Crystals that contain selenium: maximum zone-centre phonon frequency without LO shift and mean nearest-neighbour distance

For 15 crystals that contain selenium we have calculated the maximum zone-centre phonon frequency without LO shift and mean nearest-neighbour distance with PBEsol, using VASP 6.6.1, and the results are collected in the following table.

\begin{tabular}{lrrr}
\hline
crystal & structure & max. phonon at Γ, no LO shift (cm⁻¹) & mean nearest-neighbour distance (Å) \\
\hline
HfSe2 & Pca2\_1 & 236.15 & 2.62 \\
Pb2SeS & P-4m2 & 196.67 & 2.86 \\
Zn4Te2SeS & P-42m & 269.73 & 2.44 \\
OsSe2 & rutile & 311.88 & 2.44 \\
Tl3AsSe3 & R3m & 233.44 & 2.72 \\
Mg3Zn2Se5 & Immm & 267.59 & 2.66 \\
Mg4Se3S & P-6m2 & 286.57 & 2.57 \\
Cd3SeS2 & P3m1 & 291.34 & 2.54 \\
KNi2Se2 & I4/mmm & 233.18 & 2.54 \\
NaYbSe2 & R-3m & 187.18 & 2.85 \\
Zn5TeSe2S2 & Imm2 & 305.61 & 2.39 \\
CdSeO3 & R-3c & 585.53 & 1.92 \\
Sr2PtSeO6 & C2/m & 652.32 & 1.98 \\
ZnHg2Te2Se & Imm2 & 181.21 & 2.66 \\
NaCu4Se3 & P4/mmm & 203.64 & 2.52 \\
\hline
\end{tabular}

As a broad tendency, the crystals with the larger mean nearest-neighbour distance are those with the lower maximum zone-centre phonon frequency without LO shift, but the tendency admits exceptions. Mg3Zn2Se5 is an exception: its mean nearest-neighbour distance is larger than that of NaCu4Se3 (2.66 Å against 2.52 Å), yet its maximum zone-centre phonon frequency without LO shift is higher, 267.59 cm⁻¹ against 203.64 cm⁻¹. Of all the crystals in the table, Pb2SeS has the largest mean nearest-neighbour distance, 2.86 Å, and CdSeO3 the smallest, 1.92 Å.